For 11 films that contain selenium, the ionisation energy and minimum direct gap were computed with WC using SIESTA 5.4.2, and the results are given in the table. Structural relaxation preceded the calculations and was carried out with PBEsol.

| crystal | crystal structure | film | ionisation energy (eV) | minimum direct gap (eV) |
|---|---|---|---|---|
| SnPb2TeSe2(100) | Immm | 8.7 Å | 4.117 | 0.3 |
| Tl3AsSe3(11-20) | R3m | 14.7 Å | 4.554 | 0.9 |
| Pb2SeS(11-20) | R-3m | 4.2 Å | 4.692 | 1.9 |
| Ga2Se3(010) | – | 12 Å, Se at the surface | 5.242 | 1.4 |
| BiSbSe3(100) | Pnma | 17.4 Å | 5.270 | 1.0 |
| Ga4Se5S(010) | – | 12 Å, S at the surface | 5.280 | 1.4 |
| ZnCd2Te2Se(11-20) | P3m1 | 6.6 Å | 5.303 | 1.7 |
| Cd3Te2Se(100) | Imm2 | 4.5 Å | 5.531 | 2.3 |
| MgCd4Te2Se3(11-20) | R3m | 6.6 Å | 5.548 | 1.8 |
| MgCdSeS(11-20) | R3m | 6.2 Å | 5.993 | 2.4 |
| ZnCd3Se3S(010) | Cm | 4.2 Å | 6.076 | 2.6 |

Of the crystals listed, ZnCd3Se3S(010) has the largest minimum direct gap, at 2.6 eV, and SnPb2TeSe2(100) has the smallest, at 0.3 eV. Across the table, the ionisation energy is usually higher where the minimum direct gap is larger. Against this tendency, the ionisation energy of Pb2SeS(11-20) is lower than that of Ga4Se5S(010), 4.692 eV as opposed to 5.280 eV, even though Pb2SeS(11-20) has the larger minimum direct gap of the two (1.9 eV as opposed to 1.4 eV). For the 5 crystals that contain cadmium, the mean minimum direct gap comes to 2.2 eV, whereas the other crystals average 1.1 eV.